We calculated the change in volume per atom and distance to the site's neighbours of 12 point defects in crystals that contain mercury with r2SCAN in VASP 6.6.1 and give the results in the table.

| crystal | crystal structure | defect | change in volume (%) | mean distance to neighbours (Å) |
|---|---|---|---|---|
| CsHgSb | P6_3/mmc | 25% Sn | 0.41 | 2.826 |
| MgHg2Te2S | P3m1 | Ga-doped, cell of 24 atoms | 0.33 | 2.281 |
| Zn2BeHg3S6 | Cm | 16.7% I | 9.82 | 2.999 |
| CdHgTeS | P3m1 | 25% V, +0.8% biaxial strain in the (0001) plane | −0.89 | 2.609 |
| Cu2HgGeS4 | I-42m | Au-doped, cell of 32 atoms | −0.90 | 2.486 |
| Cd2HgTe2Se | P3m1 | Mn-doped, cell of 24 atoms | −0.95 | 2.680 |
| Zn2CdHgS4 | R3m | Sb-doped, cell of 32 atoms | 2.06 | 2.641 |
| ZnCdHgS3 | P3m1 | 16.7% Ag | −0.86 | 2.501 |
| Cu2HgSnS4 | I-42m | Pb-doped, cell of 32 atoms | 1.03 | 2.580 |
| MgHgSe2 | P3m1 | 12.5% Sb | 3.11 | 2.762 |
| HgPd | P4/mmm | 25% Au | 2.76 | 2.952 |
| HgTe | zinc blende | 25% Sb | 8.78 | 3.005 |

- Sorting by distance to the site's neighbours roughly sorts by change in volume per atom as well, in the same direction.
- One case against the tendency: Mn-doped Cd2HgTe2Se has a distance to the site's neighbours of 2.680 Å and Ga-doped MgHg2Te2S one of 2.281 Å, but the change in volume per atom of Mn-doped Cd2HgTe2Se (−0.95 %) is smaller than that of Ga-doped MgHg2Te2S (0.33 %).
- No crystal here has a change in volume per atom above that of Zn2BeHg3S6 with 16.7% I, which is 9.82 %, and none has one below that of Mn-doped Cd2HgTe2Se, which is −0.95 %.